The volume per atom and density given here for 10 crystals that contain carbon were obtained by calculation, using PET-MAD-S 1.6+D3(BJ) as implemented in UPET 0.3.1. Please keep in mind that the mean atomic mass follows from the formula alone and did not come out of the calculations.

```
crystal       structure  volume per atom (Å³)  density (g/cm³)  mean atomic mass (u)
SnC                 R3m                15.921             6.82                  65.4
Ca4CBr4          I4/mmm                24.336             3.73                  54.7
H4C5             P2_1/c                 9.314             1.27                   7.1
C5Br4            P2_1/c                21.216             3.30                  42.2
SnC              P6_3mc                15.921             6.82                  65.4
CaCO3              R-3c                12.164             2.73                  20.0
Sc2SeC             P3m1                21.038             3.57                  45.2
BaMgC2O6           R-3m                11.981             3.90                  28.2
CuH4C5SN3          P2_1                11.403             2.10                  14.4
Mg2C       antifluorite                13.143             2.55                  20.2
```

Crystals with a larger volume per atom mostly have a higher mean atomic mass as well, though not in every case. Not every pair follows the trend. C5Br4, whose volume per atom is larger than that of SnC (R3m) (21.216 Å³ versus 15.921 Å³), has a mean atomic mass of 42.2 u, which is lower than the 65.4 u found for SnC (R3m).